The table contains 13 point defects in crystals that contain selenium. For each crystal it shows the change in volume per atom, distance to the site's neighbours and maximum gap near the Fermi level, calculated with GFN1-xTB in tblite.

```
crystal    crystal structure                                                              defect  change in volume (%)  mean distance to neighbours (Å)  max. gap near the Fermi level (eV)
MoSeS                  P-3m1                                          Sb-doped, cell of 24 atoms                -3.461                            2.858                                0.75
WMo3Se8                 Pmm2                                          Nb-doped, cell of 24 atoms                -2.837                            2.538                                0.92
WMoSe4                 P-6m2                                          Cr-doped, cell of 24 atoms                -2.730                            2.440                                0.52
WMoSeS3                 P3m1                                          Cr-doped, cell of 24 atoms                -2.689                            2.376                                0.64
WMo3Se5S3               P3m1                                                            6.67% As                -1.864                            2.574                                0.84
W2Se3S                Pmn2_1                                                            8.33% Sb                -1.704                            2.764                                0.56
WMoSe3S                   Cm                                           P-doped, cell of 24 atoms                -1.035                            2.462                                0.76
MoSe2               P6_3/mmc  Ta-doped, −2% biaxial strain in the (0001) plane, cell of 24 atoms                -0.982                            2.531                                0.77
WMoSe2S2                P3m1                                           N-doped, cell of 36 atoms                -0.716                            1.991                                0.51
W4Se7S                  P3m1                                          Mo-doped, cell of 36 atoms                 0.293                            2.501                                0.88
W2SeS3                 P-6m2                                          Cl-doped, cell of 36 atoms                 0.440                            2.644                                0.58
ZrSe2                 Pca2_1                                           Y-doped, cell of 24 atoms                 0.573                            2.845                                0.22
WSeS                   P-6m2                                          Te-doped, cell of 24 atoms                 1.373                            2.714                                1.22
```

The change in volume per atom does not follow the distance to the site's neighbours in any clear way for these crystals.